Calculated values (r2SCAN, the unnamed code) of the band gap, electronic permittivity and maximum zone-centre phonon frequency without LO shift for 6 crystals that contain sodium follow.

```
crystal	structure	band gap (eV)	electronic relative permittivity	max. phonon at Γ, no LO shift (cm⁻¹)
K2NaAlF6	Fm-3m	8.2	1.95	590.8
Na3Y2ScO6	C2/m	4.9	3.42	513.7
NaGaSnS4	I-4	2.9	4.54	369.3
Na2CuPS4	I-4	2.5	4.98	514.4
NaMgAs	P4/nmm	1.7	6.66	315.6
Na4HgP2	R-3m	1.2	5.29	342.1
```

Band gap ranges from 1.2 eV for Na4HgP2 to 8.2 eV for K2NaAlF6. On the whole, as electronic permittivity rises, band gap falls, with some departures. The tendency fails for NaMgAs and Na4HgP2. Although NaMgAs has the higher electronic permittivity (6.66 against 5.29), its band gap is larger (1.7 eV against 1.2 eV).